The table below lists minimum direct gap and effective hole mass for 9 crystals that contain oxygen. All values were calculated with PBEsol+D3 in GPAW. All structures had been relaxed with PBEsol before these calculations.

| crystal | structure | minimum direct gap (eV) | hole mass (mₑ) |
|---|---|---|---|
| Mg2GeO4 | P-3m1 | 3.467 | 4.806 |
| NaCuH2O2 | C2 | 2.291 | 2.678 |
| TeH2O3 | P1 | 3.495 | 2.337 |
| CO2 | P4_12_12 | 6.799 | 1.396 |
| Si2GeSnO8 | Cmm2 | 2.401 | 1.381 |
| Si2GeSnO8 | Immm | 2.457 | 1.325 |
| CaZn3O4 | P3m1 | 1.036 | 1.176 |
| Mg2ZnO3 | P-3m1 | 3.155 | 1.068 |
| SiGeO4 | P2_12_12 | 3.306 | 0.983 |

We find no clear connection between the minimum direct gap and the effective hole mass in this set. For Mg2GeO4 and TeH2O3, the minimum direct gap is almost the same (3.467 eV and 3.495 eV), while the effective hole mass differs markedly (4.806 mₑ and 2.337 mₑ).